## Computed defect formation energy and density of states near the Fermi level: oxygen interstitials

For 7 oxygen interstitials, defect formation energy and density of states near the Fermi level were calculated with r2SCAN, using VASP.

| crystal | crystal structure | defect | defect formation energy (eV) | DOS within 0.4 eV of the Fermi level (states/eV per atom) |
|---|---|---|---|---|
| ThLaPt4Si4 | Cmmm | O interstitial, cell of 31 atoms | -3.2 | 0.43 |
| TiB | Pnma | O interstitial, cell of 33 atoms | -2.6 | 0.45 |
| TaC | NiAs type | O interstitial, cell of 37 atoms | 0.0 | 0.34 |
| HfIr3 | Cu3Au type | O interstitial, cell of 33 atoms | 0.4 | 0.59 |
| Hf6O | P-31c | O interstitial, cell of 43 atoms | 0.6 | 0.50 |
| BaIr2O6 | P-31m | O interstitial, cell of 28 atoms | 0.9 | 0.56 |
| Ag3AsO4 | P-43n | O interstitial, cell of 33 atoms | 1.6 | 0.38 |

The density of states near the Fermi level does not follow the defect formation energy in any clear way here.

The defects are neutral. Their energies refer to atoms exchanged with the pure elements.